# Crystals of space group Cm: density and mean nearest-neighbour distance

The table below lists the density and mean nearest-neighbour distance of 14 crystals of space group Cm, all calculated with PBEsol in VASP. Whether all of these crystals can be made is a question such calculations do not answer, and a few exist only on paper.

| crystal | density (g/cm³) | mean nearest-neighbour distance (Å) |
|---|---|---|
| K4AgAuSbP | 4.22 | 2.921 |
| InSn2SbSe5 | 5.96 | 2.751 |
| Cs2Cu2Br3Cl3 | 4.38 | 2.600 |
| AlIn2BSb4 | 5.46 | 2.519 |
| Cd2GeSnAsP3 | 4.99 | 2.434 |
| Ga5InAs5P | 5.20 | 2.433 |
| Pt8Si7Ge | 12.62 | 2.425 |
| Al5As2P3 | 2.93 | 2.385 |
| ZrTa3WC5 | 13.13 | 2.199 |
| GaB4As5 | 5.34 | 2.105 |
| Al3Ga4As3N4 | 5.03 | 2.037 |
| Al3Ga4P3N4 | 4.21 | 2.016 |
| Si2GeC2 | 4.15 | 1.949 |
| MgGe2SnN4 | 5.36 | 1.909 |

Looking at mean nearest-neighbour distance alone, K4AgAuSbP leads with 2.921 Å, and MgGe2SnN4 trails with 1.909 Å. Knowing the mean nearest-neighbour distance of a crystal here says little about its density. With a mean nearest-neighbour distance of 2.434 Å against 2.425 Å, Cd2GeSnAsP3 and Pt8Si7Ge are close in that respect. Their densities are not, at 4.99 g/cm³ and 12.62 g/cm³.